## Mean nearest-neighbour distance, band gap, density and maximum zone-centre phonon frequency without LO shift across a set of crystals that contain cadmium

The table lists the mean nearest-neighbour distance, band gap, density and maximum zone-centre phonon frequency without LO shift of 9 crystals that contain cadmium, all calculated with HISS in the unnamed plane-wave code.

```
crystal	structure	mean nearest-neighbour distance (Å)	band gap (eV)	density (g/cm³)	max. phonon at Γ, no LO shift (cm⁻¹)
CdGeP2	I-42d	2.3787	2.246	4.64	411.5
CdSiAs2	I-42d	2.4229	1.970	5.11	411.2
Be4CdTe5	I-4m2	2.4848	2.730	5.34	531.0
ZnCd3Te4	P3m1	2.7583	1.951	5.71	184.9
Cd2Si	antifluorite	2.7755	0.000	6.38	182.7
CdO	wurtzite	2.1789	1.883	6.66	480.2
Cd2SiO4	I4/mmm	1.9113	3.567	7.34	808.4
CdO	rock salt	2.3396	1.869	8.33	258.5
HfCdN2	P3m1	2.1692	2.952	9.84	701.2
```

Sort by band gap and the maximum zone-centre phonon frequency without LO shift mostly climbs along, though a few crystals step out of line. The trend fails for CdSiAs2 and CdO (wurtzite). CdSiAs2 leads in band gap, 1.970 eV to 1.883 eV, and yet its maximum zone-centre phonon frequency without LO shift of 411.2 cm⁻¹ is lower than the 480.2 cm⁻¹ of CdO (wurtzite). The band gap spans from Cd2Si, at 0.000 eV, to Cd2SiO4, at 3.567 eV.